## Computed minimum optical phonon frequency, volume per atom, maximum zone-centre phonon frequency without LO shift and density for crystals of space group P6/mmm

Below are the minimum optical phonon frequency, volume per atom, maximum zone-centre phonon frequency without LO shift and density for 16 crystals of space group P6/mmm. I computed every value with PET-MAD-S 1.6 in UPET.

| crystal | min. optical phonon at Γ (cm⁻¹) | volume per atom (Å³) | max. phonon at Γ, no LO shift (cm⁻¹) | density (g/cm³) |
|---|---|---|---|---|
| TiB2 | 492.5 | 8.5 | 808 | 4.5 |
| HfB2 | 424.9 | 9.8 | 753 | 11.3 |
| ZrB2 | 422.1 | 10.3 | 676 | 6.1 |
| LuB2 | 335.0 | 11.0 | 631 | 9.9 |
| MgB2 | 325.6 | 9.4 | 603 | 2.7 |
| Al3Mo4 | 155.7 | 14.9 | 591 | 7.4 |
| Ta4Al3 | 90.8 | 16.5 | 537 | 11.6 |
| Ti4Al3 | 154.6 | 16.2 | 489 | 4.0 |
| Sc2Nb2Al3 | 141.5 | 18.2 | 436 | 4.6 |
| Li2Ag | -123.7 | 15.9 | 398 | 4.2 |
| Sc2Hf2Al3 | 89.2 | 19.8 | 394 | 6.3 |
| CaAl2 | 138.5 | 22.5 | 348 | 2.3 |
| Ta4Cu3 | 110.3 | 15.2 | 304 | 14.3 |
| NaAlGa3 | 60.1 | 19.4 | 293 | 4.4 |
| LaGa2 | -68.7 | 23.7 | 218 | 6.5 |
| BaBi2 | 13.9 | 40.1 | 83 | 7.7 |

Ta4Cu3 has the highest density in the table (14.3 g/cm³), and CaAl2 has the lowest density (2.3 g/cm³). I checked whether the density tracks the volume per atom, and in this set it does not in any clear way. The density follows from two numbers, the mean atomic mass in u and the volume per atom in Å³. Dividing the first by the second and multiplying by 1.6605 gives g/cm³. In TiB2 4.5 g/cm³, ZrB2 6.1 g/cm³, HfB2 11.3 g/cm³, where only one element changes down a group, the density increases every time. A note on the phonon frequencies: I list imaginary frequencies as negative numbers. Where one appears, the structure is not stable in this form.